### Calculated density of states near the Fermi level and net spin moment per atom for crystals that contain cobalt

What follows is a table of density of states near the Fermi level and net spin moment per atom for 9 crystals that contain cobalt, computed with PBEsol in FLEUR MaX-R8.1. Before these calculations, the structures were relaxed with r2SCAN, which is a different method from the one used for the values here. Unlike the other columns, the mean atomic mass is simply worked out from the formula and is not a computed result.

| crystal | structure | mean atomic mass (u) | DOS within 0.2 eV of the Fermi level (states/eV per atom) | net moment per atom (μB) |
|---|---|---|---|---|
| InCoAgAu | F-43m | 120 | 1.07 | 0.287 |
| FeCoPdPt | Pmmm | 104 | 0.82 | 1.414 |
| Ga4CoIr3 | Im-3m | 114 | 0.41 | 0.059 |
| CoPt3 | Cu3Au type | 161 | 1.43 | 0.742 |
| Al4Co2Ni | Cm | 41 | 0.53 | 0.089 |
| CoSi | CsCl type | 44 | 0.90 | 0.253 |
| Al2CoRh | P4/mmm | 54 | 0.36 | 0.049 |
| AlCoCuIr | P3m1 | 85 | 0.93 | 0.326 |
| CoNi3 | P6_3/mmc | 59 | 1.53 | 0.938 |

FeCoPdPt has the largest net spin moment per atom in the table, at 1.414 μB. The smallest net spin moment per atom belongs to Al2CoRh, at 0.049 μB. On the whole, the net spin moment per atom goes up with the density of states near the Fermi level: where the density of states near the Fermi level is higher, the net spin moment per atom is mostly larger too. Compare InCoAgAu with FeCoPdPt: the density of states near the Fermi level is 1.07 states/eV per atom for InCoAgAu and 0.82 states/eV per atom for FeCoPdPt, so InCoAgAu has the higher density of states near the Fermi level. Even so, its net spin moment per atom of 0.287 μB is smaller than the 1.414 μB of FeCoPdPt. The 3 crystals that contain aluminium have a mean net spin moment per atom of 0.155 μB, the others one of 0.615 μB.

Whether all of these crystals can be made is not something these calculations show. Some of them exist only on paper.